## Sheets that contain selenium: mean nearest-neighbour distance and density of states near the Fermi level

The table below lists the mean nearest-neighbour distance and density of states near the Fermi level of 6 sheets that contain selenium, as calculated with r2SCAN+rVV10 in VASP.

| crystal | form | mean nearest-neighbour distance (Å) | DOS within 0.2 eV of the Fermi level (states/eV per atom) |
|---|---|---|---|
| Re2Se3S | single layer | 2.445 | 0.25 |
| WSnSeS3 | single layer | 2.465 | 0.26 |
| VSn2Se5S | 2 layers | 2.499 | 0.28 |
| TiWSeS3 | single layer | 2.424 | 0.46 |
| ReWSeS3 | single layer | 2.407 | 0.48 |
| TaSeS | single layer | 2.512 | 0.79 |

Within this set, the highest density of states near the Fermi level belongs to TaSeS (0.79 states/eV per atom), while the lowest density of states near the Fermi level is found for Re2Se3S (0.25 states/eV per atom). The density of states near the Fermi level and the mean nearest-neighbour distance show no discernible correlation here.